## Distance to the site's neighbours and change in volume per atom of point defects in crystals that contain silicon

Using r2SCAN in the unnamed plane-wave code, distance to the site's neighbours and change in volume per atom were calculated for 15 point defects in crystals that contain silicon, and the table gives the results.

\begin{tabular}{lrrrr}
\hline
crystal & crystal structure & defect & mean distance to neighbours (Å) & change in volume (\%) \\
\hline
Si3Sn & R3m & B-doped, cell of 32 atoms & 2.22 & -2.84 \\
Ag2HgSiTe2Se2 & C2 & Cu-doped, cell of 32 atoms & 2.56 & -2.10 \\
Si & Cmcm & 4.17\% Be & 2.28 & -1.79 \\
CdSiP2 & I-42d & Fe-doped, cell of 40 atoms & 2.40 & -1.20 \\
NiPtSi2 & Pmn2\_1 & 12.5\% Fe & 2.55 & -0.32 \\
NbNiSi & half-Heusler & Fe-doped, cell of 24 atoms & 2.41 & -0.25 \\
SiGe7 & P3m1 & P-doped, cell of 72 atoms & 2.40 & 0.02 \\
Si2Ge7Sn & R3m & 16.7\% Ga & 2.45 & 0.29 \\
SiGe4 & R-3m & Al-doped, cell of 70 atoms & 2.46 & 0.29 \\
MoSiC2 & P3m1 & 5.56\% Nb & 2.10 & 0.30 \\
AlSi2O6 & C222 & Ga-doped, cell of 36 atoms & 1.81 & 0.72 \\
NiRuSiGe & P2\_1 & 25\% Au & 2.74 & 3.12 \\
SiN2 & Pa-3 & Tl-doped, cell of 48 atoms & 2.15 & 4.05 \\
SrSiO3 & cubic perovskite & Sn-doped, cell of 40 atoms & 2.00 & 4.44 \\
NiSi & P2\_13 & 25\% Al & 2.52 & 11.43 \\
\hline
\end{tabular}

Comparing the change in volume per atom with the distance to the site's neighbours row by row gives no clear pattern. Looking at the distance to the site's neighbours alone, the range runs from 1.81 Å for Ga-doped AlSi2O6 to 2.74 Å for NiRuSiGe with 25% Au. On average, the distance to the site's neighbours is 2.56 Å for the 4 crystals that contain nickel and 2.26 Å for the others.